### Calculated median optical transition energy, reflectance at 589 nm and refractive index at 193 nm for crystals of three elements

This table covers 13 crystals of three elements. It shows median optical transition energy, reflectance at 589 nm and refractive index at 193 nm. These were computed with r2SCAN (shifted to the DD-r2SCANH gap), using VASP 6.6.1.

| crystal | structure | median optical transition energy (eV) | reflectance at 589 nm (%) | refractive index at 193 nm |
|---|---|---|---|---|
| NaCdF3 | cubic perovskite | 17.87 | 1.78 | 1.359 |
| CaTiO3 | cubic perovskite | 8.20 | 14.70 | 2.362 |
| CsCdF3 | cubic perovskite | 17.92 | 3.57 | 1.537 |
| CdGeP2 | I-42d | 4.53 | 33.94 | 1.852 |
| RbCdF3 | cubic perovskite | 20.01 | 2.73 | 1.450 |
| Bi2TeO6 | Cmce | 8.73 | 14.69 | 3.047 |
| MgSiO3 | Cmcm | 17.56 | 6.04 | 1.737 |
| KCdF3 | cubic perovskite | 19.68 | 2.32 | 1.409 |
| SiSn6O8 | F-43m | 6.48 | 14.69 | 2.013 |
| SiPb6O8 | F-43m | 7.26 | 13.04 | 2.434 |
| SrTiO3 | cubic perovskite | 8.23 | 15.02 | 2.007 |
| SrBi2O6 | P-31m | 9.57 | 10.85 | 2.062 |
| SiGe6O8 | F-43m | 8.42 | 11.23 | 2.579 |

RbCdF3 has the highest median optical transition energy, at 20.01 eV. CdGeP2 has the lowest, at 4.53 eV. As a rule, a higher reflectance at 589 nm comes with a lower median optical transition energy. The rule is not strict.

The tendency does not hold for SrTiO3 and SiSn6O8. The reflectance at 589 nm is 15.02 % for SrTiO3 and 14.69 % for SiSn6O8. The median optical transition energy is 8.23 eV for SrTiO3 and 6.48 eV for SiSn6O8, so higher for SrTiO3. Compare also RbCdF3 with NaCdF3. The reflectance at 589 nm is higher for RbCdF3 (2.73 %) than for NaCdF3 (1.78 %). The median optical transition energy of RbCdF3 (20.01 eV) is nevertheless higher than that of NaCdF3 (17.87 eV). The mean median optical transition energy is 18.87 eV for the 4 crystals that contain fluorine, and 8.78 eV for the others.